**Table of crystals of space group R3c with mean nearest-neighbour distance, bulk modulus and maximum zone-centre phonon frequency without LO shift**

Here we collect mean nearest-neighbour distance, bulk modulus and maximum zone-centre phonon frequency without LO shift of 7 crystals of space group R3c, each value calculated with PET-MAD-S 1.6 using UPET 0.3.1.

```
crystal,mean nearest-neighbour distance (Å),bulk modulus (GPa),"max. phonon at Γ, no LO shift (cm⁻¹)"
ZnSiO3,1.816,249.91,835
CaHgF3,2.303,57.07,416
Cu3AsS3,2.251,46.46,363
HgPbF3,2.421,44.93,325
SrHgBr3,3.026,25.51,140
Na3AsS3,2.506,24.98,356
CaHgI3,3.145,20.95,166
```

The bulk modulus and the mean nearest-neighbour distance tend to move in opposite directions: a higher bulk modulus usually comes with a smaller mean nearest-neighbour distance. Compare CaHgF3 with Cu3AsS3: the bulk modulus of CaHgF3 is higher (57.07 GPa against 46.46 GPa), and still its mean nearest-neighbour distance is larger, at 2.303 Å against 2.251 Å. The 4 crystals that contain mercury have a mean bulk modulus of 37.12 GPa. The others average 107.12 GPa.